Calculations with PET-OMat-S in UPET 0.3.1 provided the density, formation energy and mean nearest-neighbour distance of 12 crystals that contain aluminium, which are presented in the following table. The column for mean atomic mass is derived from the chemical formulae rather than from the calculations.

\begin{tabular}{lrrrrr}
\hline
crystal & structure & density (g/cm³) & mean atomic mass (u) & formation energy (eV/atom) & mean nearest-neighbour distance (Å) \\
\hline
Al2GaP3 & Cmcm & 2.985 & 36.10 & -0.2556 & 2.37 \\
Ga3AlN4 & P3m1 & 5.288 & 36.52 & -0.7502 & 1.94 \\
Al2Ni & P-3m1 & 4.517 & 37.55 & -0.3162 & 2.48 \\
Y2Sc3AlIn2N8 & Pmm2 & 5.711 & 42.58 & -1.1746 & 2.26 \\
AlGa2P3 & Cm & 3.439 & 43.23 & -0.4899 & 2.38 \\
TiAl2Ni3 & P-3m1 & 6.139 & 46.32 & -0.6045 & 2.52 \\
Al7Ni2Cu3Ru2 & P4mm & 6.373 & 49.93 & -0.4827 & 2.55 \\
Al8Ni6CuPt & Pmmm & 6.854 & 51.66 & -0.6413 & 2.51 \\
Al7Sb4P3 & C2 & 3.550 & 54.92 & -0.3210 & 2.48 \\
LaAl2Ge2 & P-3m1 & 4.935 & 67.63 & -0.4856 & 2.68 \\
AlCuAg2 & P3m1 & 8.049 & 76.57 & -0.0273 & 2.64 \\
Ta3AlRu8 & R3m & 12.321 & 114.87 & -0.0131 & 2.67 \\
\hline
\end{tabular}

With a mean nearest-neighbour distance of 2.68 Å, LaAl2Ge2 stands at the top of the set. Ga3AlN4 stands at the bottom, with 1.94 Å. A positive relation between mean nearest-neighbour distance and mean atomic mass is apparent. Crystals whose mean nearest-neighbour distance is larger generally have a higher mean atomic mass, though not in every case.

An exception is TiAl2Ni3. Its mean nearest-neighbour distance (2.52 Å) is larger than that of Al7Sb4P3 (2.48 Å), yet its mean atomic mass, 46.32 u, is lower than the 54.92 u of Al7Sb4P3. For LaAl2Ge2 the mean nearest-neighbour distance is 2.68 Å, for Ta3AlRu8 it is 2.67 Å, practically the same. Their mean atomic mass, however, is 67.63 u and 114.87 u respectively.